### Point defects in crystals that contain oxygen and their maximum gap near the Fermi level, distance to the site's neighbours and substitution energy

In this section I turn to 9 point defects in crystals that contain oxygen. Their maximum gap near the Fermi level, distance to the site's neighbours and substitution energy, as listed below, come from calculations with PBE that I carried out in Quantum ESPRESSO 7.5.

```
crystal,crystal structure,defect,max. gap near the Fermi level (eV),mean distance to neighbours (Å),substitution energy (eV)
SiO2,C2,"Al-doped, cell of 24 atoms",5.40,1.744,2.4
Si2N2O,Cmc2_1,"Ge-doped, cell of 30 atoms",4.57,1.818,2.8
WO3,Im-3,"Nb-doped, cell of 32 atoms",0.56,1.967,-0.1
SrTiO3,cubic perovskite,"Nb-doped, cell of 40 atoms",1.93,1.983,1.1
ZrHfO4,P-4m2,"Sc-doped, cell of 24 atoms",4.31,2.089,2.6
Zr3HfO8,Amm2,"Sc-doped, cell of 24 atoms",4.12,2.099,2.6
Ba2HfTiO6,P4/mmm,"Sc-doped, cell of 40 atoms",2.36,2.125,1.2
Mg2Zn3O5,R3m,"F-doped, cell of 30 atoms",1.08,2.217,0.0
CaSnO3,cubic perovskite,"Sc-doped, cell of 40 atoms",1.36,2.811,2.4
```

On the whole, crystals with a larger maximum gap near the Fermi level also have a higher substitution energy, although the rule is not without exceptions. A counterexample: Al-doped SiO2 (maximum gap near the Fermi level 5.40 eV, substitution energy 2.4 eV) and Sc-doped ZrHfO4 (maximum gap near the Fermi level 4.31 eV, substitution energy 2.6 eV). The maximum gap near the Fermi level of Al-doped SiO2 is larger, yet its substitution energy is lower. All defect energies refer to neutral defects, with atoms exchanged with the pure elements.